# Crystals of space group Cmm2: mean nearest-neighbour distance, lattice parameter c and effective hole mass

Listed below are 12 crystals of space group Cmm2 together with their mean nearest-neighbour distance, lattice parameter c and effective hole mass, each obtained from an r2SCAN calculation in GPAW.

| crystal | mean nearest-neighbour distance (Å) | c (Å) | hole mass (mₑ) |
|---|---|---|---|
| Al3GaSb2As2 | 2.53 | 5.9300 | 0.2 |
| Zn3CdTe2S2 | 2.47 | 5.8198 | 0.3 |
| Zn3CdSe2S2 | 2.40 | 5.6336 | 0.4 |
| ZnIn2Se2S2 | 2.42 | 5.5283 | 0.4 |
| MgZn3Se2S2 | 2.39 | 5.5844 | 0.4 |
| NbCu3Te2S2 | 2.40 | 5.6919 | 0.5 |
| Zn3SnSe2S2 | 2.40 | 5.2434 | 0.7 |
| TaCu3Se2S2 | 2.35 | 5.5898 | 0.7 |
| Zn3PbSe2S2 | 2.43 | 5.3474 | 0.8 |
| NbCu3S2O2 | 2.10 | 5.3263 | 1.1 |
| MgCdB4H16 | 1.29 | 5.6699 | 1.8 |
| Hf2SiGeO8 | 1.87 | 6.0560 | 2.1 |

On balance, a larger mean nearest-neighbour distance goes with a smaller effective hole mass in this set. One departure from the trend involves Zn3PbSe2S2 and MgZn3Se2S2. The mean nearest-neighbour distance is 2.43 Å for Zn3PbSe2S2 and 2.39 Å for MgZn3Se2S2, whereas the effective hole mass is 0.8 mₑ and 0.4 mₑ respectively, so the effective hole mass of Zn3PbSe2S2 is larger despite its larger mean nearest-neighbour distance. At 2.1 mₑ, the effective hole mass of Hf2SiGeO8 exceeds that of every other entry, and at 0.2 mₑ, the effective hole mass of Al3GaSb2As2 is below all the rest.